## Calculated density of states near the Fermi level and surface energy for films that contain arsenic

This table lists density of states near the Fermi level and surface energy for 7 films that contain arsenic, all calculated with r2SCAN in VASP.

```
crystal,crystal structure,film,DOS within 0.2 eV of the Fermi level (states/eV per atom),surface energy (J/m²)
AlAs(001),rock salt,10.5 Å,0.360,0.43
CdSn2As2(11-20),R-3m,8.1 Å,0.227,0.52
InAs(110),rock salt,12.0 Å,0.464,0.58
BaCu2As2(101),I4/mmm,3.9 Å,0.333,0.65
SrPd2As2(100),I4/mmm,6.5 Å,0.446,0.88
CuAsS(001),Pnma,8.0 Å,0.544,1.07
TaSiAs(100),P4/nmm,7.0 Å,0.584,2.03
```

Roughly speaking, crystals with a higher density of states near the Fermi level tend to have a higher surface energy too. It doesn't hold for AlAs(001) compared with CdSn2As2(11-20). Its density of states near the Fermi level is higher (0.360 states/eV per atom against 0.227 states/eV per atom), yet its surface energy, at 0.43 J/m², is lower than that of CdSn2As2(11-20), at 0.52 J/m².